### Point defects in crystals that contain oxygen, with calculated maximum atomic spin moment, gap between filled and empty levels, outward shift of the neighbours and maximum shift of a host atom

The table lists maximum atomic spin moment, gap between filled and empty levels, outward shift of the neighbours and maximum shift of a host atom for 10 point defects in crystals that contain oxygen. All values were calculated with r2SCAN in VASP 6.6.1.

| crystal | crystal structure | defect | max. spin moment of an atom (μB) | gap between filled and empty levels (eV) | mean outward shift of neighbours (Å) | max. shift of a host atom (Å) |
|---|---|---|---|---|---|---|
| ScZnInO4 | R3m | Zn vacancy, cell of 27 atoms | 0.522 | 0.65 | 0.27 | 0.334 |
| MgZnO2 | Pmc2_1 | Mg vacancy, cell of 31 atoms | 0.350 | 0.02 | 0.25 | 0.464 |
| MgZn3O4 | Amm2 | Zn vacancy (site 2 of 2), cell of 31 atoms | 0.362 | 0.00 | 0.21 | 0.216 |
| TaAgO3 | R-3c | Ta vacancy, cell of 39 atoms | 0.365 | 0.10 | 0.17 | 1.007 |
| K4Br2O | I4/mmm | K vacancy (14-fold site), cell of 34 atoms | 0.214 | 0.00 | 0.14 | 0.284 |
| Li7NbO6 | R3 | Li vacancy (site 3 of 3), cell of 27 atoms | 0.257 | 0.00 | 0.12 | 0.150 |
| Al2O3 | R-3 | Al vacancy (site 2 of 3), cell of 39 atoms | 0.296 | 0.02 | 0.11 | 0.316 |
| ZnAl2O4 | spinel | Zn vacancy, cell of 27 atoms | 0.407 | 0.02 | 0.10 | 0.109 |
| Ba3MgNb2O9 | P-3m1 | O vacancy (next to 2 Nb), cell of 29 atoms | 0.000 | 0.00 | 0.05 | 0.070 |
| CaSeO4 | I4_1/a | Ca vacancy, cell of 23 atoms | 0.302 | 0.04 | 0.05 | 0.219 |

The 4 crystals that contain zinc have a mean outward shift of the neighbours of 0.21 Å. The others have a mean outward shift of the neighbours of 0.11 Å. The maximum shift of a host atom follows the outward shift of the neighbours in most cases. A larger outward shift of the neighbours tends to mean a larger maximum shift of a host atom. The Zn vacancy in MgZn3O4 goes against this: its outward shift of the neighbours is larger than that of the Al vacancy in Al2O3 (0.21 Å against 0.11 Å), yet its maximum shift of a host atom is smaller (0.216 Å against 0.316 Å). The Zn vacancy in ScZnInO4 and the Ta vacancy in TaAgO3 do not follow the trend either. The outward shift of the neighbours of the Zn vacancy in ScZnInO4 (0.27 Å) is larger than that of the Ta vacancy in TaAgO3 (0.17 Å), but the maximum shift of a host atom of the Zn vacancy in ScZnInO4 (0.334 Å) is smaller than the maximum shift of a host atom of the Ta vacancy in TaAgO3 (1.007 Å).